The densities of states near the Fermi level of crystals of space group P6_3/mmc that contain germanium

The following table contains the densities of states near the Fermi level of 14 crystals of space group P6_3/mmc that contain germanium. None of the values are measured. They were obtained from calculations with LDA in GPAW. The atomic positions and cell shapes were optimized in advance with another method, PBEsol. The column for mean atomic mass comes from the chemical formula alone and not from the calculations.

| crystal | DOS within 0.2 eV of the Fermi level (states/eV per atom) | mean atomic mass (u) |
|---|---|---|
| Pt2Ge | 0.545 | 154.26 |
| NiPtGe | 0.633 | 108.80 |
| NiIrGe | 0.513 | 107.85 |
| LaCrGe3 | 0.373 | 81.76 |
| Ge | 0.442 | 72.63 |
| Co2Ge | 1.057 | 63.50 |
| CoNiGe | 0.800 | 63.42 |
| CrGe | 0.556 | 62.31 |
| MnCoGe | 0.833 | 62.17 |
| Fe2Ge | 1.036 | 61.44 |
| CrCoGe | 1.267 | 61.19 |
| CrNiGe | 0.815 | 61.11 |
| MnCrGe | 1.287 | 59.85 |
| Mn3Ge | 1.451 | 59.36 |

As a rule, though not without exceptions, the crystals whose mean atomic mass is higher are those whose density of states near the Fermi level is lower. The comparison of Pt2Ge with LaCrGe3 runs against this pattern. Although Pt2Ge has a higher mean atomic mass (154.26 u versus 81.76 u), its density of states near the Fermi level of 0.545 states/eV per atom is higher than that of LaCrGe3 (0.373 states/eV per atom). NiPtGe and Ge also do not follow the tendency. Of the two, NiPtGe has the higher mean atomic mass, 108.80 u against 72.63 u. Its density of states near the Fermi level, however, is higher, at 0.633 states/eV per atom against 0.442 states/eV per atom for Ge. The density of states near the Fermi level ranges from 0.373 states/eV per atom for LaCrGe3 to 1.451 states/eV per atom for Mn3Ge.